**Minimum direct gaps for a set of crystals that contain silicon**

Below are 9 crystals that contain silicon with their minimum direct gaps. The values come from PBEsol calculations run in SIESTA 5.4.2. The structures were relaxed with a different method, r2SCAN, before these calculations. The mean atomic mass is taken from the formula of each crystal. It is not a result of the calculations.

| crystal | structure | minimum direct gap (eV) | mean atomic mass (u) |
|---|---|---|---|
| SiC | zinc blende | 4.468 | 20 |
| Si2GeO6 | C222 | 4.702 | 25 |
| ScNbSiGeO8 | I-4m2 | 3.227 | 31 |
| ZrSi3Ge2N8 | Cc | 2.813 | 31 |
| SiGe3O8 | Pmmm | 2.183 | 31 |
| Si11Ge | C2 | 0.556 | 32 |
| Si7Ge | R3m | 1.256 | 34 |
| Hf3Si6Ge3N16 | P1 | 2.886 | 41 |
| SiGe3 | C2/m | 0.515 | 61 |

The minimum direct gap ranges from 0.515 eV for SiGe3 to 4.702 eV for Si2GeO6. As a rule here, the minimum direct gap is smaller in crystals whose mean atomic mass is higher. Compare Hf3Si6Ge3N16 with SiGe3O8. With 41 u against 31 u, Hf3Si6Ge3N16 has the higher mean atomic mass. Its minimum direct gap, however, is larger, at 2.886 eV against 2.183 eV.